Ionisation energy and surface energy of films with (101) faces

Each row is one of 8 films with (101) faces, and the columns give its ionisation energy and surface energy as calculated with PBE using SIESTA.

| crystal | crystal structure | film | ionisation energy (eV) | surface energy (J/m²) |
|---|---|---|---|---|
| BaZn2As2(101) | I4/mmm | 7.8 Å | 4.31 | 0.632 |
| ZrO2(101) | P4_2/nmc | 11.8 Å | 6.59 | 1.144 |
| Bi2SO2(101) | I4/mmm | 11.1 Å | 4.56 | 0.431 |
| SrNi2As2(101) | I4/mmm | 3.9 Å | 4.47 | 0.805 |
| Cu2GeO4(101) | I-42m | 4.1 Å | 6.89 | 0.594 |
| Sc2BiBrO4(101) | P4/mmm | 7.2 Å | 5.39 | 0.493 |
| Bi2SeO2(101) | I4/mmm | 7.5 Å | 4.69 | 0.456 |
| MgZnO2(101) | I4_1/amd | 7.7 Å | 5.27 | 1.426 |

Among these crystals, Bi2SO2(101) has the lowest surface energy (0.431 J/m²) and MgZnO2(101) the highest (1.426 J/m²). There is no clear tendency between surface energy and ionisation energy among these crystals.